## Change in volume per atom and distance to the site's neighbours for a set of point defects in crystals that contain tantalum

This table holds 14 point defects in crystals that contain tantalum. The change in volume per atom and distance to the site's neighbours shown for each were calculated with HSE06 in the unnamed code.

\begin{tabular}{lrrrr}
\hline
crystal & crystal structure & defect & change in volume (\%) & mean distance to neighbours (Å) \\
\hline
Ta2Si & I4/mcm & Pb-doped, cell of 24 atoms & 1.53 & 3.0695 \\
Ta & bcc & 6.25\% Y & 2.97 & 3.0006 \\
TaAl3 & I4/mmm & Pb-doped, cell of 36 atoms & 1.92 & 2.8958 \\
Ta3Au & Pm-3n & Cu-doped, cell of 32 atoms & -0.72 & 2.8226 \\
Ta4Nb4CN3 & P3m1 & Sb-doped, cell of 48 atoms & 1.24 & 2.7130 \\
TaAlCo2 & Heusler & Sn-doped, cell of 32 atoms & 1.48 & 2.6302 \\
Ba2LaTaO6 & R-3 & P-doped, cell of 30 atoms & 3.84 & 2.5787 \\
Ta3S5 & P1 & As-doped, cell of 32 atoms & 0.40 & 2.5760 \\
TaCo3 & Cu3Au type & 12.5\% W & -0.55 & 2.5039 \\
YTaO4 & P2/c & 3.12\% Se & 5.60 & 2.4889 \\
TaV2 & cubic Laves & Mn-doped, cell of 24 atoms & -0.83 & 2.4164 \\
TaGaO4 & P2/c & 12.5\% S & 11.02 & 2.4071 \\
TaC & rock salt & Sb-doped, cell of 54 atoms & 0.78 & 2.2338 \\
LaTaO4 & Cmc2\_1 & Nb-doped, cell of 24 atoms & -0.15 & 1.9832 \\
\hline
\end{tabular}

No crystal in the table has a distance to the site's neighbours above that of Pb-doped Ta2Si (3.0695 Å) or below that of Nb-doped LaTaO4 (1.9832 Å). I find no clear connection between distance to the site's neighbours and change in volume per atom among these crystals. The distance to the site's neighbours of TaCo3 with 12.5% W (2.5039 Å) is close to that of YTaO4 with 3.12% Se (2.4889 Å). Their changes in volume per atom, −0.55 % and 5.60 %, differ clearly.